## Crystals that contain iron and their density of states near the Fermi level and net spin moment per atom

We consider here 10 crystals that contain iron, whose density of states near the Fermi level and net spin moment per atom were computed with optB86b-vdW in VASP and are listed in the table that follows. Before these calculations, the structures were relaxed using PBEsol. The mean atomic mass is not a result of the calculations but follows directly from the chemical formula.

```
crystal             DOS within 0.2 eV of the Fermi level (states/eV per atom)  net moment per atom (μB)  mean atomic mass (u)
FeSb2 (I4/mcm)                                                           0.85                       0.0                 99.79
FeCoB2 (Amm2)                                                            0.68                       0.2                 34.10
AlFeCu3Pd3 (P-4m2)                                                       0.61                       0.4                 74.09
MnAl2Fe (P4/mmm)                                                         0.79                       0.6                 41.19
AlFeNi3Pd3 (P-4m2)                                                       0.77                       0.6                 72.27
AlFeCo3Pd3 (P-4m2)                                                       0.93                       1.0                 72.36
MnFeCo6 (P4/mmm)                                                         1.65                       1.2                 58.05
MnFeCo2Ni4 (Pmm2)                                                        0.99                       1.3                 57.93
Mn3Fe4 (R-3m)                                                            1.16                       1.6                 55.46
MnFe5Co2NiPt (Pm)                                                        1.02                       1.9                 70.58
```

Of the crystals in the table, MnFe5Co2NiPt has the largest net spin moment per atom, at 1.9 μB, and FeSb2 the smallest, at 0.0 μB. The net spin moment per atom and the density of states near the Fermi level broadly rise together: where the one is larger, the other is usually higher as well. Compare AlFeCu3Pd3 with FeSb2. With 0.4 μB against 0.0 μB, AlFeCu3Pd3 has a larger net spin moment per atom, yet its density of states near the Fermi level of 0.61 states/eV per atom is lower than the 0.85 states/eV per atom of FeSb2. The tendency is also broken by MnFe5Co2NiPt and MnFeCo6. Of the two, MnFe5Co2NiPt has the larger net spin moment per atom, 1.9 μB as against 1.2 μB, while its density of states near the Fermi level (1.02 states/eV per atom) is nonetheless lower than that of MnFeCo6 (1.65 states/eV per atom). A mean net spin moment per atom of 1.3 μB is found for the 5 crystals that contain manganese, and one of 0.4 μB for the remaining crystals.